### Point defects in crystals that contain arsenic: calculated distance to the site's neighbours and change in volume per atom

Listed below are 14 point defects in crystals that contain arsenic together with their distance to the site's neighbours and change in volume per atom, as calculated with r2SCAN using VASP.

```
crystal      crystal structure                      defect  mean distance to neighbours (Å)  change in volume (%)
Ca2Mg4Bi3As               P3m1                      25% In                           3.2545                  3.23
BAs                zinc blende  Zn-doped, cell of 32 atoms                           2.2876                  3.17
CaCuAs                P6_3/mmc  Te-doped, cell of 24 atoms                           2.5582                  2.72
RbZn4As3                P4/mmm  Sb-doped, cell of 32 atoms                           2.7542                  1.61
In5As2P2N                  R3m                    12.5% Se                           2.7170                  1.22
AlGaSbAs                  Pmm2  Cd-doped, cell of 32 atoms                           2.6938                  1.00
Al3GaSb3As                 R3m                    16.7% Sn                           2.6426                  0.18
Al3AsPN                   P3m1                    11.1% Ge                           2.3779                 -0.16
Ga3In2SbAs4                R3m                    16.7% Cd                           2.6045                 -0.54
GaIn2As3                 I-4m2                      25% Cd                           2.6239                 -0.56
Al2Ga4As3N3               P3m1  Zn-doped, cell of 36 atoms                           2.2029                 -0.90
In3SbAsP                    Pm                    16.7% Cd                           2.6381                 -0.92
Ca2Y2As2C                P-6m2   N-doped, cell of 28 atoms                           2.4559                 -0.99
In4Sb3As                  Amm2                      25% Cd                           2.7585                 -1.23
```

Of all entries, Ca2Mg4Bi3As with 25% In shows the largest distance to the site's neighbours and Zn-doped Al2Ga4As3N3 the smallest, with values of 3.2545 Å and 2.2029 Å. Here the distance to the site's neighbours varies without clear regard to the change in volume per atom. A mean distance to the site's neighbours of 2.4326 Å is found for the 3 crystals that contain nitrogen, compared with 2.6611 Å for the rest.